We calculated the band gaps of 12 crystals of three elements with HSE03, using VASP. The results are collected in the table. Before these calculations, all structures had already been relaxed with HSE06. Unlike the other columns, the mean atomic mass followed directly from the formula.

| crystal | mean atomic mass (u) | band gap (eV) |
|---|---|---|
| Mg3ZnS4 (P-43m) | 33.3 | 3.872 |
| CuScO2 (R-3m) | 35.1 | 3.412 |
| ScCuS2 (R-3m) | 43.2 | 2.179 |
| AlWO4 (C2/m) | 45.8 | 2.091 |
| SrSnO3 (cubic perovskite) | 50.9 | 2.887 |
| Mg3ZnSe4 (P-43m) | 56.8 | 2.999 |
| Al3GaRu2 (C2) | 58.8 | 0.434 |
| CaAg2S2 (P-3m1) | 64.0 | 1.653 |
| AlGaRu (Fdd2) | 65.9 | 0.443 |
| ScCuSe2 (R-3m) | 66.6 | 1.790 |
| AlGa3Ru2 (C2) | 73.0 | 0.427 |
| AlAgSe2 (I-42d) | 73.2 | 2.123 |

- Of the crystals in the table, Mg3ZnS4 had the largest band gap (3.872 eV) and AlGa3Ru2 the smallest band gap (0.427 eV).
- The mean atomic mass and the band gap mostly moved in opposite directions: where the mean atomic mass was higher, the band gap was usually smaller.
- An exception to this was found in AlAgSe2 compared with Al3GaRu2: 73.2 u against 58.8 u for the mean atomic mass, which is higher for AlAgSe2, but 2.123 eV against 0.434 eV for the band gap, which is larger for AlAgSe2.